**Computed density and minimum direct gap for crystals of three elements**

Each row is one of 12 crystals of three elements, and the columns give its density and minimum direct gap as calculated with r2SCAN+D3(BJ) using VASP.

\begin{tabular}{lrr}
\hline
crystal & density (g/cm³) & minimum direct gap (eV) \\
\hline
Sb2Te2Se (R-3m) & 6.2 & 0.18 \\
Bi2Sb4Te9 (P-3m1) & 6.8 & 0.39 \\
GeSnSe4 (P2/m) & 5.7 & 0.54 \\
ZnIn2S4 (P6\_3mc) & 4.4 & 0.58 \\
In5As2P3 (R3m) & 5.1 & 0.58 \\
BiTeBr (Pnma) & 6.8 & 1.49 \\
GaAlAs2 (Cm) & 4.5 & 1.50 \\
Mo4Se7S (R3m) & 6.7 & 1.50 \\
Sb2TeS2 (I4\_1md) & 4.5 & 1.69 \\
Al2GaP3 (P3m1) & 3.0 & 2.61 \\
CsPbF3 (cubic perovskite) & 5.9 & 3.13 \\
SiPbO3 (cubic perovskite) & 9.4 & 3.72 \\
\hline
\end{tabular}

In this table, minimum direct gap and density show no clear relation. Among these crystals, Al2GaP3 has the lowest density (3.0 g/cm³) and SiPbO3 the highest (9.4 g/cm³).